Films that contain tantalum: mean nearest-neighbour distance, density of states near the Fermi level and work function

For 9 films that contain tantalum, the mean nearest-neighbour distance, density of states near the Fermi level and work function were calculated with PBEsol, using VASP, and are given in the following table.

| crystal | crystal structure | film | mean nearest-neighbour distance (Å) | DOS within 0.2 eV of the Fermi level (states/eV per atom) | work function (eV) |
|---|---|---|---|---|---|
| ZrTaC2(110) | P4/mmm | 4.6 Å | 2.19 | 0.32 | 3.131 |
| TaWN2(11-20) | P3m1 | 4.5 Å | 1.99 | 0.38 | 3.546 |
| TaSb2(001) | C2/m | 14.3 Å | 2.82 | 0.42 | 4.748 |
| HfTa2Si6(001) | C222 | 13.3 Å | 2.58 | 0.44 | 4.235 |
| TaMoSi2Ge2(100) | – | 8 Å, Ge at the surface | 2.58 | 0.60 | 4.246 |
| TiTaSiC(11-20) | – | 7 Å, C at the surface | 2.19 | 0.64 | 4.770 |
| Ta2N(110) | I4_1/amd | 6.2 Å | 2.04 | 0.83 | 3.746 |
| ZrTa2W3Si3(010) | – | 9 Å, Zr at the surface | 2.54 | 0.87 | 3.483 |
| TaW(100) | – | 11 Å, W at the surface | 2.69 | 0.95 | 4.147 |

Of all crystals listed, TaW(100) has the highest density of states near the Fermi level (0.95 states/eV per atom) and ZrTaC2(110) the lowest (0.32 states/eV per atom). A relation between the mean nearest-neighbour distance and the density of states near the Fermi level is not apparent from these data.